The table lists minimum direct gaps for 12 crystals that contain lead, calculated with PBEsol in PySCF. The calculations used structures previously relaxed with PBE. Mean atomic mass: obtained from the formula, not computed.

<table>
<tr><th>crystal</th><th>structure</th><th>minimum direct gap (eV)</th><th>mean atomic mass (u)</th></tr>
<tr><td>Pb3SeS2</td><td>P-3m1</td><td>0.21</td><td>127.4</td></tr>
<tr><td>Ge2PbTe3</td><td>P-3m1</td><td>0.51</td><td>122.5</td></tr>
<tr><td>CdPbTe2</td><td>Pmn2_1</td><td>0.92</td><td>143.7</td></tr>
<tr><td>Cd2PbSeS2</td><td>P3m1</td><td>1.24</td><td>95.9</td></tr>
<tr><td>CdPbS2</td><td>Pmn2_1</td><td>1.49</td><td>95.9</td></tr>
<tr><td>Zr2SnPbO6</td><td>P4/mmm</td><td>1.96</td><td>60.4</td></tr>
<tr><td>TiSnPb2O6</td><td>P4/mmm</td><td>1.99</td><td>67.7</td></tr>
<tr><td>HfTiPb2O6</td><td>Pmm2</td><td>2.33</td><td>73.7</td></tr>
<tr><td>HfPbO3</td><td>cubic perovskite</td><td>2.36</td><td>86.7</td></tr>
<tr><td>PbTiO3</td><td>P4mm</td><td>2.67</td><td>60.6</td></tr>
<tr><td>HfTiPb2O6</td><td>R3m</td><td>2.68</td><td>73.7</td></tr>
<tr><td>CsPbF3</td><td>cubic perovskite</td><td>2.74</td><td>79.4</td></tr>
</table>

- Where the minimum direct gap is larger, the mean atomic mass is mostly lower.
- The tendency does not hold in every case. Compare CsPbF3 and Zr2SnPbO6: the former has the larger minimum direct gap (2.74 eV against 1.96 eV), but its mean atomic mass is higher (79.4 u against 60.4 u).
- Across the table, the minimum direct gap ranges from 0.21 eV for Pb3SeS2 to 2.74 eV for CsPbF3.